**The shear modulus, volume per atom and density of crystals that contain cadmium**

Each of the 9 crystals that contain cadmium below appears with its shear modulus, volume per atom and density. The values come from calculations with PBEsol in GPAW.

```json
[
  {"crystal": "Cd3HgTe4", "structure": "P-43m", "shear modulus (GPa)": 14, "volume per atom (Å³)": 34.011, "density (g/cm³)": 6.397},
  {"crystal": "ZnCdHg2Te4", "structure": "I-42m", "shear modulus (GPa)": 15, "volume per atom (Å³)": 32.506, "density (g/cm³)": 6.956},
  {"crystal": "ZnCdHgTe3", "structure": "Imm2", "shear modulus (GPa)": 17, "volume per atom (Å³)": 31.954, "density (g/cm³)": 6.593},
  {"crystal": "Cd2PI", "structure": "R3m", "shear modulus (GPa)": 9, "volume per atom (Å³)": 30.739, "density (g/cm³)": 5.168},
  {"crystal": "Cd4Te2SeS", "structure": "P-42m", "shear modulus (GPa)": 15, "volume per atom (Å³)": 29.892, "density (g/cm³)": 5.665},
  {"crystal": "Cd4SeS3", "structure": "P-43m", "shear modulus (GPa)": 17, "volume per atom (Å³)": 25.417, "density (g/cm³)": 5.103},
  {"crystal": "Cd6Mo", "structure": "Fm-3m", "shear modulus (GPa)": 40, "volume per atom (Å³)": 20.706, "density (g/cm³)": 8.826},
  {"crystal": "Mg2CdAu", "structure": "Heusler", "shear modulus (GPa)": 24, "volume per atom (Å³)": 18.472, "density (g/cm³)": 8.045},
  {"crystal": "Li2InCd", "structure": "F-43m", "shear modulus (GPa)": 25, "volume per atom (Å³)": 18.369, "density (g/cm³)": 5.449}
]
```

Crystals with a larger volume per atom tend to have a lower shear modulus. ZnCdHg2Te4 and Cd2PI run against this trend: ZnCdHg2Te4 has the larger volume per atom (32.506 Å³ against 30.739 Å³), yet its shear modulus is higher, 15 GPa against 9 GPa. A further exception involves ZnCdHgTe3 and Cd4Te2SeS. The volume per atom of ZnCdHgTe3 is larger than that of Cd4Te2SeS (31.954 Å³ versus 29.892 Å³), but the shear modulus of ZnCdHgTe3, at 17 GPa, is higher than the 15 GPa of Cd4Te2SeS. Averaged over the 4 crystals that contain tellurium, the shear modulus comes to 15 GPa, compared with 23 GPa for the rest.